Below are the maximum atomic spin moment and density of 9 crystals of space group Pmm2 that contain platinum. None of these numbers comes from experiment. They were all calculated in VASP at the PBE level.

| crystal | max. spin moment of an atom (μB) | density (g/cm³) |
|---|---|---|
| Co4Ni2Cu5Pt | 1.78 | 10.109 |
| Fe3Ni4Pd4Pt | 3.20 | 10.744 |
| Co2Ni6Pd3Pt | 1.94 | 10.868 |
| Co4Cu5Pt3 | 1.83 | 12.292 |
| MnCoPdPt | 3.62 | 12.358 |
| Fe2CoNi2Pt3 | 3.06 | 13.816 |
| Fe2Ni2PdPt3 | 3.17 | 13.954 |
| MnCoPd3Pt3 | 3.86 | 14.262 |
| Ag2PtIr | 0.17 | 15.472 |

- Now compare maximum atomic spin moment and density. In this table there is no clear relation between them.
- Start with the extremes. Ag2PtIr has the highest density in the table, at 15.472 g/cm³. Co4Ni2Cu5Pt has the lowest, at 10.109 g/cm³.
- Take Fe3Ni4Pd4Pt and Fe2Ni2PdPt3. By maximum atomic spin moment they are almost twins, at 3.20 μB and 3.17 μB. By density they differ clearly, at 10.744 g/cm³ and 13.954 g/cm³.